The table below lists the maximum gap near the Fermi level, change in volume per atom and maximum atomic spin moment of 15 point defects in crystals that contain calcium. All values were calculated with PBEsol in VASP 6.6.1.

| crystal | crystal structure | defect | max. gap near the Fermi level (eV) | change in volume (%) | max. spin moment of an atom (μB) |
|---|---|---|---|---|---|
| Ca2AsI | P3m1 | 11.1% Sn | 1.0 | 1.374 | 0.254 |
| CaS | rock salt | 12.5% P | 1.5 | 1.072 | 0.261 |
| Ca6PtO8 | Fm-3m | N-doped, cell of 60 atoms | 1.7 | 0.495 | 0.320 |
| Ca3PI3 | I4_132 | Se-doped, cell of 28 atoms | 1.8 | -1.081 | 0.121 |
| CaB2H8 | P4_2/m | 12.5% Zn | 2.0 | 6.008 | 0.117 |
| CaZrTa2O8 | C2 | Mo-doped, cell of 24 atoms | 2.2 | -0.266 | 0.751 |
| CaCdMo2O8 | I-4 | Ta-doped, cell of 24 atoms | 2.5 | 0.017 | 0.109 |
| CaMg4O5 | R-3m | 6.67% P | 2.5 | 6.973 | 0.305 |
| CaPbF4 | R-3m | In-doped, −1% biaxial strain in the (0001) plane, cell of 24 atoms | 2.6 | -1.150 | 0.473 |
| Ca3SiO5 | R3m | As-doped, cell of 27 atoms | 2.7 | 7.253 | 0.340 |
| CaCl2 | Pnnm | Te-doped, cell of 24 atoms | 2.9 | 0.564 | 0.435 |
| Ca3WO6 | P2_1/c | 8.33% Cl | 2.9 | 6.091 | 0.519 |
| CaBr2 | Pnnm | Se-doped, cell of 24 atoms | 3.2 | -0.671 | 0.483 |
| CaCO3 | R-3c | 16.7% Cu | 3.5 | -4.899 | 0.619 |
| CaF2 | I4/mmm | 6.25% O, −2% biaxial strain in the (001) plane | 5.8 | 0.750 | 0.666 |

The maximum atomic spin moment ranges from 0.109 μB for Ta-doped CaCdMo2O8 to 0.751 μB for Mo-doped CaZrTa2O8. The table shows a tendency for the maximum gap near the Fermi level to increase along with the maximum atomic spin moment, such that crystals with a larger maximum atomic spin moment mostly have a larger maximum gap near the Fermi level. A counterexample is provided by Mo-doped CaZrTa2O8 and Te-doped CaCl2. With a maximum atomic spin moment of 0.751 μB, Mo-doped CaZrTa2O8 exceeds the 0.435 μB of Te-doped CaCl2 in this respect, yet its maximum gap near the Fermi level is smaller: 2.2 eV, as opposed to 2.9 eV for Te-doped CaCl2.